We calculated the band gap and density of 7 crystals with the zinc-blende structure with N12, using VASP. The results are shown in the table below.

| crystal | band gap (eV) | density (g/cm³) |
|---|---|---|
| AlN | 3.23 | 3.4 |
| SrO | 2.62 | 4.0 |
| CdSe | 0.58 | 5.6 |
| GaAs | 0.48 | 5.3 |
| GaSb | 0.00 | 5.6 |
| InAs | 0.00 | 5.6 |
| InN | 0.00 | 6.9 |

There is a tendency in the table: where the band gap is larger, the density is usually lower. It is a tendency, not a strict law, so some crystals may not follow it. CdSe does not follow this pattern. Its band gap of 0.58 eV is larger than the 0.48 eV of GaAs, yet its density, 5.6 g/cm³, is higher than that of GaAs (5.3 g/cm³). The density spans a range from 3.4 g/cm³ for AlN up to 6.9 g/cm³ for InN. These are the lowest and highest values in the table.